The work function and surface energy in this table belong to 11 films with (11-20) faces and result from calculations with LDA in Quantum ESPRESSO.

| crystal | crystal structure | film | work function (eV) | surface energy (J/m²) |
|---|---|---|---|---|
| GePb(11-20) | R-3m | 5.1 Å | 4.3 | 0.46 |
| Cu2Au(11-20) | CdI2 type | 5.4 Å | 5.1 | 1.63 |
| TaWN2(11-20) | P3m1 | 9.0 Å | 4.5 | 1.58 |
| LaY(11-20) | WC type | 8.9 Å | 3.1 | 1.04 |
| Ge3C(11-20) | P3m1 | 5.3 Å | 5.0 | 0.80 |
| Y3C2Br(11-20) | P-3m1 | 5.4 Å | 3.1 | 1.84 |
| TaN(11-20) | WC type | 4.4 Å | 4.4 | 3.73 |
| TaNbC2(11-20) | R-3m | 4.7 Å | 4.4 | 3.85 |
| Ag2F(11-20) | CdI2 type | 4.3 Å | 4.8 | 1.07 |
| MoP(11-20) | WC type | 8.0 Å | 4.8 | 2.91 |
| SrLaGe4(11-20) | P6/mmm | 8.7 Å | 3.7 | 0.70 |

The work function and the surface energy show no clear relation in this table.